**Volume per atom, formation energy and band gap across crystals that contain tellurium**

The rows hold 12 crystals that contain tellurium. Their volume per atom, formation energy and band gap are calculated values, obtained with r2SCAN+D3(BJ) in the unnamed code. The mean atomic mass was not computed. It is read off the chemical formula.

```
crystal	volume per atom (Å³)	mean atomic mass (u)	formation energy (eV/atom)	band gap (eV)
TeH6C8 (P2_1)	11.8	15.3	0.0288	2.2
Te3H8C16 (P2_12_12_1)	13.5	21.6	0.1709	2.2
BaSnTeO2 (P4/mmm)	21.8	83.1	-1.2755	0.0
TiVW2Te3S5 (Cm)	20.7	84.1	-0.7695	0.0
AlGa3GeSb2Te (Cm)	27.4	85.0	-0.2173	0.6
As4Te4SeS (P2/m)	26.0	92.1	-0.0481	0.7
W2TeS3 (Pmn2_1)	19.9	98.6	-0.7445	0.9
SiSbTe3 (R-3)	32.4	106.5	-0.1366	0.7
SiBiTe3 (R-3)	33.6	124.0	-0.2214	1.1
HfPtTe2Se2 (P2/m)	26.7	131.1	-0.7705	0.0
Hf3TiTe8 (R-3m)	30.8	133.7	-0.9251	0.0
Bi4Sb2Te9 (C2/m)	34.5	148.5	-0.2213	0.6
```

The volume per atom ranges from 11.8 Å³ for TeH6C8 to 34.5 Å³ for Bi4Sb2Te9. Sort the rows by mean atomic mass, and the volume per atom mostly rises along with it. W2TeS3 and BaSnTeO2 go against this. W2TeS3 has the higher mean atomic mass (98.6 u against 83.1 u) but the smaller volume per atom (19.9 Å³ against 21.8 Å³). The crystals that contain antimony, 3 of them, have a mean volume per atom of 31.4 Å³. For those that do not, it is 22.8 Å³.